### Table of band gaps for crystals of space group Amm2

For 10 crystals of space group Amm2, the band gaps were computed with HSEsol using VASP 6.6.1, and the results are given in the table. For the relaxation of the structures, which was done first, r2SCAN was used. Unlike the other columns, the mean atomic mass is derived from the formula rather than from the calculations.

```
crystal    band gap (eV)  mean atomic mass (u)
KYHf2O6             5.47                    58
KYZr2O6             5.18                    41
CsScHf2O6           5.09                    63
Hf3SnO8             4.53                    65
Hf3TiO8             4.28                    59
KYTi2O6             3.56                    32
BaTi2PbO6           3.52                    54
Ba2TiPbO6           1.74                    63
GaCuS2              0.26                    49
AlAgTe2             0.00                    98
```

No clear relation between the mean atomic mass and the band gap is apparent in this table. In the series KYTi2O6 3.56 eV, KYZr2O6 5.18 eV, KYHf2O6 5.47 eV, where one element is replaced by the next one down in the same group, the band gap rises at each step. Among these crystals, KYHf2O6 shows the largest band gap (5.47 eV), while AlAgTe2 shows the smallest (0.00 eV).